This covers 18 crystals of space group P4/mmm. The mean nearest-neighbour distance and density of states near the Fermi level in the table were all obtained from TPSS calculations in VASP.

```
crystal    mean nearest-neighbour distance (Å)  DOS within 0.2 eV of the Fermi level (states/eV per atom)
Cd2TeS                                   2.908                                                       0.18
InSnTe2                                  3.159                                                       0.42
ZrAlC2                                   2.234                                                       0.61
Ba2TaBiO6                                2.264                                                       0.10
Li5TiAs2N                                2.213                                                       0.14
InBi                                     3.424                                                       0.54
TaRu3Si2                                 2.545                                                       0.54
CaYPS                                    2.836                                                       0.02
Li5MoAs2N                                2.232                                                       0.40
CdPt                                     2.857                                                       0.28
Al2SbAs                                  2.755                                                       0.52
ZnAg                                     2.713                                                       0.24
Li5HfAs2N                                2.251                                                       0.10
Ti2TaMo3                                 2.744                                                       1.53
Sr2TiIrO6                                2.123                                                       0.39
BaTaAsO2                                 2.371                                                       0.19
ZrHfTi2N4                                2.198                                                       0.41
NbRu3Si2                                 2.544                                                       0.53
```

Comparing the mean nearest-neighbour distance with the density of states near the Fermi level across the table, there is no clear pattern. At the top end for mean nearest-neighbour distance is InBi with 3.424 Å. At the bottom is Sr2TiIrO6 with 2.123 Å. One caveat: these calculations say nothing about whether every crystal here can be made, and some are purely hypothetical.